## Chromium vacancies: density of states near the Fermi level, maximum shift of a host atom and outward shift of the neighbours

Calculations with PBE in VASP provide the density of states near the Fermi level, maximum shift of a host atom and outward shift of the neighbours of the 7 chromium vacancies gathered in the table below.

| crystal | crystal structure | defect | DOS within 0.4 eV of the Fermi level (states/eV per atom) | max. shift of a host atom (Å) | mean outward shift of neighbours (Å) |
|---|---|---|---|---|---|
| NbCrN | P4/nmm | Cr vacancy, cell of 23 atoms | 0.50 | 0.05 | 0.0 |
| CrO2 | P4_2/mnm | Cr vacancy, cell of 23 atoms | 0.37 | 0.23 | 0.2 |
| Cr2HgS4 | spinel | Cr vacancy, cell of 27 atoms | 0.31 | 0.21 | 0.1 |
| MnCrO4 | Cmmm | Cr vacancy, cell of 23 atoms | 0.40 | 0.19 | 0.1 |
| CrSi2 | I4/mmm | Cr vacancy, cell of 26 atoms | 0.18 | 0.03 | 0.0 |
| Cr2Se3 | R-3 | Cr vacancy (site 1 of 3), cell of 29 atoms | 0.38 | 0.20 | 0.0 |
| ZrHfCrN3 | P3m1 | Cr vacancy, cell of 23 atoms | 0.28 | 0.10 | 0.1 |

As far as this set of crystals is concerned, the density of states near the Fermi level gives no clear indication of the maximum shift of a host atom.